**Point defects in crystals that contain nitrogen: change in volume per atom, distance to the site's neighbours and substitution energy**

The table lists the change in volume per atom, distance to the site's neighbours and substitution energy of 10 point defects in crystals that contain nitrogen, as calculated with PET-OMat-S+D3(BJ) in UPET.

```
crystal,crystal structure,defect,change in volume (%),mean distance to neighbours (Å),substitution energy (eV)
Ge3N4,P6_3/m,"Si-doped, cell of 28 atoms",-1.5,1.752,-2.4
Si3Ge3N8,P-6,"Al-doped, cell of 28 atoms",0.2,1.843,-1.5
SiGe5N8,Pm,"B-doped, cell of 28 atoms",-4.0,1.608,0.1
Mg3N2,P6_3/mmc,"S-doped, cell of 70 atoms",2.3,2.318,0.6
SiGeSnN4,Cc,"In-doped, cell of 28 atoms",0.9,2.058,1.2
Si3N4,P31c,"B-doped, cell of 28 atoms",-2.6,1.601,2.2
ScAlGa2N4,P-42m,"Ge-doped, cell of 32 atoms",-1.8,1.898,2.3
Ti2BrN2Cl,Pmm2,"Te-doped, cell of 24 atoms",1.2,2.739,2.5
MgSiN2,Pna2_1,"Ag-doped, cell of 32 atoms",1.6,2.263,4.6
Al2GaN3,Cm,"Hg-doped, cell of 36 atoms",3.2,2.222,6.7
```

A tendency is seen for the distance to the site's neighbours to be larger in crystals whose change in volume per atom is larger. An exception is Hg-doped Al2GaN3: its change in volume per atom is larger than that of Te-doped Ti2BrN2Cl (3.2 % against 1.2 %), yet its distance to the site's neighbours is smaller (2.222 Å against 2.739 Å). Among the crystals listed, the distance to the site's neighbours is largest for Te-doped Ti2BrN2Cl at 2.739 Å and smallest for B-doped Si3N4 at 1.601 Å. A mean distance to the site's neighbours of 1.815 Å is found for the 4 crystals that contain germanium, compared with 2.173 Å for the rest. The defects are neutral, and their energies refer to atoms exchanged with the pure elements.